For 10 crystals that contain aluminium, the volume per atom and formation energy were calculated in GPAW at the PW91 level and are listed below.

\begin{tabular}{lrrr}
\hline
crystal & structure & volume per atom (Å³) & formation energy (eV/atom) \\
\hline
GaAlSb2 & P-4m2 & 29.919 & -0.19 \\
AlGaSbAs & Pmm2 & 26.695 & -0.29 \\
GaAlAs2 & P-4m2 & 23.696 & -0.44 \\
Al2AsP & P-4m2 & 22.133 & -0.60 \\
AlGa2P3 & P3m1 & 21.118 & -0.51 \\
GaAlP2 & P-4m2 & 21.052 & -0.55 \\
Al3As2N & I-4m2 & 18.167 & -0.52 \\
TaAl3 & I4/mmm & 15.983 & -0.32 \\
GaAlN2 & P-4m2 & 11.377 & -0.91 \\
Lu2ScAlO6 & P4/mmm & 11.343 & -3.02 \\
\hline
\end{tabular}

Formation energy and volume per atom tend to rise together here, with some exceptions. Against the tendency, TaAl3 shows a higher formation energy than Al2AsP (-0.32 eV/atom vs. -0.60 eV/atom), while its volume per atom is smaller (15.983 Å³ vs. 22.133 Å³). At the top of the formation energy range sits GaAlSb2 with -0.19 eV/atom. At the bottom is Lu2ScAlO6 with -3.02 eV/atom.

Volumes from PW91 tend to be slightly larger than measured ones, which makes the densities slightly too low.